Here we look at 7 copper-doped crystals. For each one, the distance to the site's neighbours, substitution energy and change in volume per atom were computed with SevenNet-0+D3(BJ), using SevenNet 0.13.0, and the results are collected in the table.

```
crystal,crystal structure,defect,mean distance to neighbours (Å),substitution energy (eV),change in volume (%)
Mg2SiSnN4,I-4,"Cu-doped, cell of 32 atoms",2.099,3.48,-0.589
Mg5ZnO6,Cmmm,"Cu-doped, cell of 48 atoms",2.155,4.91,0.269
Zn2CdHgS4,P3m1,"Cu-doped, cell of 32 atoms",2.316,1.40,-0.839
ZnSnP2,I-42d,"Cu-doped, cell of 32 atoms",2.275,2.12,-2.179
GaAs,zinc blende,"Cu-doped, cell of 32 atoms",2.377,1.34,-0.507
Zn5CdTe5S,P3m1,"Cu-doped, cell of 48 atoms",2.541,0.61,-1.540
CaMgSi2O6,C2/c,"Cu-doped, cell of 40 atoms",2.099,5.72,0.105
```

A crystal with a higher substitution energy will, more often than not, have a smaller distance to the site's neighbours. The trend breaks for Cu-doped Mg5ZnO6 and Cu-doped Mg2SiSnN4: Cu-doped Mg5ZnO6 has a higher substitution energy (4.91 eV, against 3.48 eV for Cu-doped Mg2SiSnN4), but the distance to the site's neighbours of Cu-doped Mg5ZnO6 is larger, at 2.155 Å against 2.099 Å. Of all the crystals listed, Cu-doped CaMgSi2O6 has the highest substitution energy and Cu-doped Zn5CdTe5S the lowest substitution energy, with 5.72 eV and 0.61 eV. A mean substitution energy of 4.70 eV for the 3 crystals that contain magnesium stands against 1.37 eV for all the others. Each defect is neutral, and its energy is for atoms exchanged with the pure elements.